## Summary of volume per atom, density and band gap for crystals of space group Fmm2

The following table gives the volume per atom, density and band gap of 8 crystals of space group Fmm2, as calculated in the unnamed plane-wave code with rVV10. Unlike the other columns, the mean atomic mass comes from the formula alone, not from the calculations.

```
crystal,volume per atom (Å³),mean atomic mass (u),density (g/cm³),band gap (eV)
Ga2InN3,14.9,49.38,5.5,0.000
Sn2Te3S,34.8,108.71,5.2,0.000
GaN,14.4,41.87,4.8,0.627
AlGa2N3,14.0,34.74,4.1,0.960
Sn4TeS7,27.8,68.91,4.1,0.000
MnCrAl2Cl4O4,15.7,30.56,3.2,0.258
InB2P3,19.8,38.23,3.2,0.000
AlN,12.7,20.49,2.7,1.345
```

The volume per atom and the band gap mostly move in opposite directions. A crystal with a larger volume per atom usually has a smaller band gap. Comparing MnCrAl2Cl4O4 with Ga2InN3 shows an exception. The volume per atom of MnCrAl2Cl4O4 is larger (15.7 Å³ against 14.9 Å³), while its band gap is larger (0.258 eV against 0.000 eV).